We look at 11 crystals with the half-Heusler structure that contain germanium in this table. The density and lattice parameter a were calculated with PET-MAD-S 1.6, using UPET 0.3.1.

| crystal | density (g/cm³) | a (Å) |
|---|---|---|
| TaIrGe | 13.741 | 5.995 |
| HfPtGe | 12.919 | 6.122 |
| ZrPtGe | 10.131 | 6.174 |
| TiPtGe | 9.957 | 5.949 |
| ScAuGe | 8.584 | 6.244 |
| ScHgGe | 7.866 | 6.453 |
| ScTlGe | 6.985 | 6.740 |
| YPdGe | 6.808 | 6.394 |
| NiSiGe | 6.275 | 5.526 |
| ScInGe | 5.302 | 6.628 |
| LiAlGe | 3.324 | 5.972 |

- The density and the lattice parameter a do not follow each other in any clear way in this set.
- Look at TiPtGe 9.957 g/cm³, ZrPtGe 10.131 g/cm³, HfPtGe 12.919 g/cm³. One element goes down the group, and the density grows step by step.
- Of all crystals here, TaIrGe has the highest density: 13.741 g/cm³. LiAlGe has the lowest density: 3.324 g/cm³.